This table gives calculated net spin moment per atom and degree of spin polarisation near the Fermi level for 15 crystals that contain cobalt. All values come from WC calculations that we run in FLEUR. For the geometry, we rely on a prior relaxation with PBE.

| crystal | structure | net moment per atom (μB) | degree of spin polarisation (%) |
|---|---|---|---|
| CoCuRePb | F-43m | 0.6 | 1 |
| TiCoNiCu | P4mm | 0.1 | 19 |
| MnFeCoPt | Pmmm | 2.2 | 51 |
| Co3Ni4Cu3 | P4mm | 0.7 | 55 |
| Cd3CoAgPt3 | P4mm | 0.2 | 57 |
| MnCoPd2 | Pmmm | 1.6 | 62 |
| MnFeCo3Pd3 | P4mm | 1.6 | 62 |
| Fe2CoPt | P2/m | 1.8 | 63 |
| Co2NiPt | P4/mmm | 1.2 | 66 |
| FeCo5 | P-3m1 | 1.8 | 66 |
| Fe4Co3Pt | Cmmm | 2.1 | 69 |
| CoNi2Cu | P-6m2 | 0.7 | 70 |
| Fe4Co3Pd | Cmmm | 2.1 | 70 |
| Co3Ni4Cu | P2/m | 0.9 | 73 |
| CoCuAgPt | Pmmm | 0.5 | 75 |

The largest net spin moment per atom we find is that of MnFeCoPt, 2.2 μB, and the smallest net spin moment per atom is that of TiCoNiCu, 0.1 μB. We find no clear connection between the net spin moment per atom and the degree of spin polarisation near the Fermi level of these crystals. For the net spin moment per atom, we find a mean of 1.9 μB among the 6 crystals that contain iron and a mean of 0.7 μB among the others.